**Effective hole mass and effective electron mass of crystals that contain gallium**

Using SIESTA at the LDA level, we have calculated the effective hole mass and effective electron mass of 8 crystals that contain gallium, and the table below sets them side by side. The crystal structures used here had been relaxed beforehand with PBEsol.

```
crystal,hole mass (mₑ),electron mass (mₑ)
Al3Ga2SbAs4 (I-4m2),0.148,0.07
Al2GaBAs4 (Cm),0.203,0.23
RbGa4Tl3Te4Se4 (C222),0.453,0.16
GaAl3N4 (Pm),0.652,0.29
Al4GaN5 (R-3m),0.994,0.45
MgAlGaO4 (Imma),1.614,0.33
ScGa3O6 (R3),1.899,0.32
ScGaCu2O4 (P-31m),2.227,0.60
```

The table suggests that the effective electron mass generally follows the effective hole mass: crystals whose effective hole mass is larger mostly have an effective electron mass that is larger too. Looking closely, ScGa3O6 and Al4GaN5 do not fit the pattern. The effective hole mass is 1.899 mₑ for ScGa3O6 and 0.994 mₑ for Al4GaN5, while the effective electron mass is 0.32 mₑ for ScGa3O6 and 0.45 mₑ for Al4GaN5, so the effective electron mass of ScGa3O6 is smaller.